## Calculated electron affinity, surface energy and ionisation energy of films that contain tellurium

Calculations with PBEsol in GPAW have now been completed for 12 films that contain tellurium, and the table presents the resulting electron affinity, surface energy and ionisation energy.

<table>
<tr><th>crystal</th><th>crystal structure</th><th>film</th><th>electron affinity (eV)</th><th>surface energy (J/m²)</th><th>ionisation energy (eV)</th></tr>
<tr><td>Zn2Te3O8(001)</td><td>C2/c</td><td>11.5 Å</td><td>2.59</td><td>0.4</td><td>5.9</td></tr>
<tr><td>Zn3Te2Se(11-20)</td><td>P3m1</td><td>4.2 Å</td><td>3.11</td><td>0.3</td><td>5.5</td></tr>
<tr><td>ZnTe(11-20)</td><td>wurtzite</td><td>6.4 Å</td><td>3.55</td><td>0.3</td><td>5.5</td></tr>
<tr><td>ZnCdTe2(11-20)</td><td>R3m</td><td>8.8 Å</td><td>3.64</td><td>0.3</td><td>5.3</td></tr>
<tr><td>ZnCd2Te3(110)</td><td>Cmc2_1</td><td>13.2 Å</td><td>3.86</td><td>0.3</td><td>5.3</td></tr>
<tr><td>Hg3Te2S(11-20)</td><td>P3m1</td><td>4.5 Å</td><td>3.89</td><td>0.1</td><td>5.2</td></tr>
<tr><td>CdPbTe2(11-20)</td><td>R-3m</td><td>4.4 Å</td><td>3.93</td><td>0.2</td><td>4.9</td></tr>
<tr><td>SnPb3Te2Se2(100)</td><td>C2/m</td><td>7.2 Å</td><td>3.97</td><td>0.4</td><td>4.0</td></tr>
<tr><td>Bi3SbTe3Se3(010)</td><td>Cm</td><td>8.5 Å</td><td>4.11</td><td>0.4</td><td>4.9</td></tr>
<tr><td>Hg2TeSe(110)</td><td>Pmc2_1</td><td>7.7 Å</td><td>4.45</td><td>0.1</td><td>5.1</td></tr>
<tr><td>MnZnCdTe3(010)</td><td>Imm2</td><td>6.6 Å</td><td>4.47</td><td>0.4</td><td>4.6</td></tr>
<tr><td>TeSe(100)</td><td>C2</td><td>22.3 Å</td><td>4.85</td><td>0.5</td><td>5.1</td></tr>
</table>

Where the ionisation energy is higher, the electron affinity is usually smaller. One departure from the trend concerns TeSe(100) and SnPb3Te2Se2(100). With an ionisation energy of 5.1 eV, TeSe(100) lies above SnPb3Te2Se2(100) at 4.0 eV, but its electron affinity, 4.85 eV, is larger than that of SnPb3Te2Se2(100), 3.97 eV. Averaged over the 6 crystals that contain zinc, the electron affinity is 3.54 eV. For the remaining crystals the mean is 4.20 eV. Of the crystals in the table, TeSe(100) has the largest electron affinity, at 4.85 eV, and Zn2Te3O8(001) the smallest, at 2.59 eV.